### The mean nearest-neighbour distance and surface energy of films that contain titanium

The table below lists the mean nearest-neighbour distance and surface energy of 9 films that contain titanium, calculated with PET-OMAD-S in UPET.

```
crystal         crystal structure    film  mean nearest-neighbour distance (Å)  surface energy (J/m²)
Ti2VMoN2(100)                Imm2   4.0 Å                               1.9732                   2.02
RbNaTiF6(110)               F-43m   9.0 Å                               2.0130                   0.29
Hf2TiN3(10-10)              P-3m1   5.5 Å                               2.0223                   2.86
TiNbC(11-20)                 P3m1   6.1 Å                               2.0540                   3.00
HfTiN2(100)                P4/nmm   9.4 Å                               2.0805                   2.77
ZrTi2O(100)                  Cmmm   4.7 Å                               2.0870                   1.67
TiTaSi4(110)                 C2/m   3.4 Å                               2.4047                   2.22
TiSi(001)                    Pnma  10.0 Å                               2.4554                   2.48
Ti2Mo3(100)                  C2/m   6.3 Å                               2.5582                   2.32
```

The surface energy ranges from 0.29 J/m² for RbNaTiF6(110) to 3.00 J/m² for TiNbC(11-20). For the crystals considered here, the surface energy and the mean nearest-neighbour distance vary largely independently of each other.